# Crystals that contain oxygen and their mean nearest-neighbour distance, bulk modulus and Young's modulus

We tabulate the mean nearest-neighbour distance, bulk modulus and Young's modulus for 9 crystals that contain oxygen. Every entry was calculated. The method is PET-OMat-S, and the program is UPET.

| crystal | mean nearest-neighbour distance (Å) | bulk modulus (GPa) | Young's modulus (GPa) |
|---|---|---|---|
| HfTa3O8 (C2/m) | 2.038 | 236 | 250 |
| KV2SbO8 (R-3) | 1.870 | 19 | 51 |
| KHgCO3F (P-6m2) | 1.814 | 52 | 44 |
| Li2TaPO6 (R3) | 1.804 | 173 | 318 |
| SnPbSeO2 (P4/mmm) | 2.386 | 85 | 116 |
| MgSn3O4 (Amm2) | 2.114 | 61 | 67 |
| TiTa2IrO8 (Imm2) | 1.999 | 223 | 237 |
| TiO2 (fluorite) | 2.094 | 244 | 200 |
| Li2TiZnO4 (P-6m2) | 1.935 | 113 | 109 |

The mean nearest-neighbour distance does not follow the bulk modulus in any clear way here. SnPbSeO2 has the largest mean nearest-neighbour distance in the table, at 2.386 Å. Li2TaPO6 has the smallest, at 1.804 Å.

Not all of these crystals are known to be makeable. Calculations like these cannot decide that. Some exist only on paper.